This brief records the formation energy, mean nearest-neighbour distance and maximum atomic spin moment calculated for 11 crystals of three elements. All values came from PBEsol calculations run in VASP.

```
crystal,structure,formation energy (eV/atom),mean nearest-neighbour distance (Å),max. spin moment of an atom (μB)
V2Si2O7,Fd-3m,-2.543,1.8197,1.90
Mg2VO3,Immm,-2.438,2.0828,2.30
Sr2Mn2O5,P4/mmm,-2.328,2.0528,3.19
Cr3WO8,Cmmm,-2.086,1.9122,2.49
Mn2SeO,P-4m2,-0.891,2.0792,3.71
Mn2NiS4,spinel,-0.673,2.1780,2.42
SmCuSn,P6_3mc,-0.502,2.7956,5.35
LuCo4B,P6/mmm,-0.340,2.2124,1.54
Co3NiB2,Fmm2,-0.297,2.0946,0.73
FeNiPt,Imm2,-0.150,2.5559,2.82
Fe6GeAs,R-3m,-0.134,2.4169,2.56
```

Fe6GeAs had the highest formation energy, at -0.134 eV/atom, and V2Si2O7 the lowest, at -2.543 eV/atom. A higher formation energy tended to go with a larger mean nearest-neighbour distance. Cr3WO8 (formation energy -2.086 eV/atom, mean nearest-neighbour distance 1.9122 Å) and Mg2VO3 (formation energy -2.438 eV/atom, mean nearest-neighbour distance 2.0828 Å) did not fit: the crystal with the higher formation energy had the smaller mean nearest-neighbour distance.